For 10 crystals of space group Pmm2 that contain iodine, I calculated the mean nearest-neighbour distance, lattice parameter b, formation energy and density of states near the Fermi level with rev-vdW-DF2 in VASP 6.6.1. The results are in the table below.

| crystal | mean nearest-neighbour distance (Å) | b (Å) | formation energy (eV/atom) | DOS within 0.2 eV of the Fermi level (states/eV per atom) |
|---|---|---|---|---|
| Co2SeI2O | 2.39 | 3.7831 | -0.442 | 1.0 |
| FeCoPI | 2.25 | 3.7436 | -0.106 | 0.6 |
| Ni2SI2O | 2.35 | 4.0142 | -0.444 | 0.5 |
| Cr2SbIBr2 | 2.59 | 5.6561 | -0.386 | 0.5 |
| Cr2BiIBr2 | 2.61 | 5.7842 | -0.357 | 0.5 |
| Cr2SeI2O | 2.39 | 4.7808 | -0.712 | 0.4 |
| Cr2AsIBr2 | 2.53 | 5.4444 | -0.417 | 0.3 |
| Cr2PIBr2 | 2.49 | 5.3630 | -0.425 | 0.3 |
| Mn2SeI2O | 2.42 | 4.8842 | -0.705 | 0.3 |
| Ga2TeI2O | 2.55 | 4.4864 | -0.647 | 0.1 |

Crystals with a larger mean nearest-neighbour distance tend, on the whole, to have a larger lattice parameter b as well. This does not hold for Ga2TeI2O and Cr2PIBr2. The mean nearest-neighbour distance of Ga2TeI2O is larger, at 2.55 Å against 2.49 Å, but its lattice parameter b is smaller, at 4.4864 Å against 5.3630 Å. The 4 crystals that contain bromine have a mean lattice parameter b of 5.5619 Å, the others one of 4.2820 Å.